# Calculated elastic constant C33, elastic constant C12 and minimum optical phonon frequency of crystals of space group P-6

The entries in the table are the elastic constant C33, elastic constant C12 and minimum optical phonon frequency of 8 crystals of space group P-6, computed with PET-OMat-S in UPET.

| crystal | C33 (GPa) | C12 (GPa) | min. optical phonon at Γ (cm⁻¹) |
|---|---|---|---|
| Ta2CrN3 | 591.38 | 218 | 138.4 |
| TaNb2Cr3C6 | 550.63 | 240 | 140.7 |
| NbVC2 | 533.54 | 198 | 155.2 |
| ZrVRuN3 | 447.11 | 194 | 107.7 |
| Ni3Mo3SiGe2 | 273.31 | 131 | 112.5 |
| Ti2Co2SiGe | 249.66 | 106 | 54.0 |
| V3In3N8 | 216.05 | 102 | -151.6 |
| Hf6SiSnB | 191.24 | 74 | 86.0 |

The highest minimum optical phonon frequency in the table belongs to NbVC2 (155.2 cm⁻¹), the lowest to V3In3N8 (-151.6 cm⁻¹). If the crystals are compared in pairs, the one with the higher elastic constant C12 mostly has the higher minimum optical phonon frequency too. Ta2CrN3 and NbVC2 go against this trend. Ta2CrN3 has the higher elastic constant C12 of the two (218 GPa against 198 GPa), yet its minimum optical phonon frequency, 138.4 cm⁻¹, is lower than that of NbVC2, 155.2 cm⁻¹.

In the table, imaginary phonon frequencies are listed as negative numbers. Where one appears, the structure cannot be considered stable in this form.